Band gap, volume per atom and density of crystals that contain strontium

Below you'll find band gap, volume per atom and density for 11 crystals that contain strontium. These are calculated values. I used the unnamed code with PBEsol. I didn't calculate the mean atomic mass. It's taken from the formula of each crystal.

| crystal | band gap (eV) | volume per atom (Å³) | density (g/cm³) | mean atomic mass (u) |
|---|---|---|---|---|
| SrNb6O16 (Amm2) | 1.77 | 12.8 | 5.1 | 39.18 |
| Sr2As (I4/mmm) | 0.00 | 31.6 | 4.4 | 83.39 |
| Ba2Na4SrCaBi4 (C2/m) | 0.00 | 32.9 | 5.6 | 110.85 |
| BaSrMn2O6 (Fm-3m) | 0.00 | 11.3 | 6.3 | 43.08 |
| Sr2ZrTiO6 (Fm-3m) | 2.44 | 12.9 | 5.3 | 41.03 |
| SrCd3O4 (Pm-3m) | 0.00 | 13.8 | 7.3 | 61.11 |
| Sr5Re5Si6 (Cm) | 0.00 | 23.7 | 6.7 | 96.10 |
| SrPdGe3 (I4mm) | 0.00 | 20.2 | 6.8 | 82.39 |
| Sr2IrO4 (I4/mmm) | 0.00 | 13.6 | 7.5 | 61.64 |
| SrZrO3 (R3c) | 3.74 | 13.7 | 5.5 | 45.37 |
| SrHfGa2O6 (Imm2) | 3.09 | 11.2 | 7.5 | 50.16 |

Crystals with a larger volume per atom mostly have a higher mean atomic mass as well. It's a tendency, not a rule. It doesn't hold for every pair. Sr2ZrTiO6 has a volume per atom of 12.9 Å³ and SrHfGa2O6 one of 11.2 Å³. Still, the mean atomic mass of Sr2ZrTiO6 (41.03 u) is lower than that of SrHfGa2O6 (50.16 u). For volume per atom, Ba2Na4SrCaBi4 is at the top with 32.9 Å³. SrHfGa2O6 is at the bottom with 11.2 Å³.

Band gaps from PBEsol are usually smaller than measured ones.